Crystals that contain aluminium: elastic constant C44, minimum optical phonon frequency and bulk modulus

Given: the elastic constant C44, minimum optical phonon frequency and bulk modulus of 14 crystals that contain aluminium, as calculated with PET-OMat-S in UPET.

| crystal | structure | C44 (GPa) | min. optical phonon at Γ (cm⁻¹) | bulk modulus (GPa) |
|---|---|---|---|---|
| Al2CoNi | Heusler | 125 | 190 | 161 |
| Ti2AlNi2P | R3m | 79 | 144 | 140 |
| NbAlCuRh | P4mm | 114 | 137 | 167 |
| Nb2Al3Ni | P6_3/mmc | 107 | 131 | 152 |
| Al4Co2AgRu | I4/mmm | 104 | 114 | 159 |
| Mg2NbAlS6 | R3 | 10 | 102 | 50 |
| Al4Co2NiIr | P4/mmm | 126 | 96 | 180 |
| AlFeCo3Pd3 | P-4m2 | 85 | 96 | 143 |
| AlNiCu3 | R3m | 51 | 76 | 141 |
| Al5Ru | R-3c | 36 | 71 | 110 |
| AlInSbN | P3m1 | 17 | 58 | 64 |
| Al2GaSb3 | P3m1 | 26 | 44 | 48 |
| TaAl2Ni | I4/mmm | 33 | 41 | 139 |
| Al2NiAgSn2 | P-6m2 | 7 | -122 | 65 |

Crystals with a higher minimum optical phonon frequency mostly have a higher elastic constant C44. An exception: Ti2AlNi2P has a higher minimum optical phonon frequency than Al4Co2NiIr (144 cm⁻¹ against 96 cm⁻¹), and still its elastic constant C44 of 79 GPa is lower than that of Al4Co2NiIr, 126 GPa. At 190 cm⁻¹, the minimum optical phonon frequency of Al2CoNi is the highest. At -122 cm⁻¹, that of Al2NiAgSn2 is the lowest. Negative entries in the table denote imaginary phonon frequencies, and any such frequency shows that the structure is unstable in this form. Whether all these crystals can be made is not shown by such calculations, and some of them exist only on paper.